### Crystals of the NiAs type compared by lattice parameter c and Fermi velocity

Each row of the table belongs to one of 14 crystals of the NiAs type and gives lattice parameter c and Fermi velocity, calculated with WC in Quantum ESPRESSO 7.5.

```
crystal   c (Å)  mean Fermi velocity (×10⁵ m/s)
BeTe     5.9982                            5.54
SiGe     5.7762                           11.18
RhPb     5.7515                            7.38
IrPb     5.6132                            5.90
AuSn     5.5503                           11.44
PdPb     5.5391                            8.01
PtBi     5.5002                            8.94
PtPb     5.4896                            7.82
BAs      5.4749                           11.26
PtSn     5.4550                            9.55
CdAu     5.4304                           11.27
NbTe     5.2683                            3.96
CoSi     4.9716                            5.37
PtB      3.6608                            5.55
```

Of the crystals in the table, AuSn has the highest Fermi velocity, 11.44 ×10⁵ m/s, and NbTe the lowest Fermi velocity, 3.96 ×10⁵ m/s. In this table the Fermi velocity and the lattice parameter c show no clear relation.